Below you will find 12 crystals of space group P4/mmm, each with its maximum zone-centre phonon frequency without LO shift, minimum optical phonon frequency and mean nearest-neighbour distance as calculated in UPET with PET-OMAD-S.

| crystal | max. phonon at Γ, no LO shift (cm⁻¹) | min. optical phonon at Γ (cm⁻¹) | mean nearest-neighbour distance (Å) |
|---|---|---|---|
| Cs2BrCl | 119.0 | 38 | 3.5741 |
| CsRbH2 | 640.9 | 37 | 3.0532 |
| Cs2GeSnCl6 | 234.1 | -130 | 2.8599 |
| K2ScTlCl6 | 367.4 | -145 | 2.7466 |
| Ta3Si5 | 336.8 | 52 | 2.7424 |
| NiPt2Ru | 223.0 | 109 | 2.6677 |
| VGa | 291.2 | 188 | 2.6254 |
| Y6SiPbC2 | 508.9 | 75 | 2.5947 |
| TaMoN2 | 513.5 | -342 | 2.1681 |
| W2MoO9 | 938.1 | -286 | 1.8999 |
| SiH2S | 1343.4 | -135 | 1.8053 |
| KN3 | 2153.3 | 92 | 1.6196 |

The mean nearest-neighbour distance ranges from 1.6196 Å for KN3 up to 3.5741 Å for Cs2BrCl. There is a tendency for a larger mean nearest-neighbour distance to go with a lower maximum zone-centre phonon frequency without LO shift. It is a tendency, not a strict rule. Compare CsRbH2 with VGa: the mean nearest-neighbour distance is 3.0532 Å for CsRbH2 and 2.6254 Å for VGa, so CsRbH2 has the larger mean nearest-neighbour distance. Even so, its maximum zone-centre phonon frequency without LO shift of 640.9 cm⁻¹ is higher than the 291.2 cm⁻¹ of VGa. Before you use these phonon frequencies, keep in mind that any negative value stands for an imaginary frequency. Such a frequency shows that the structure given here is not stable.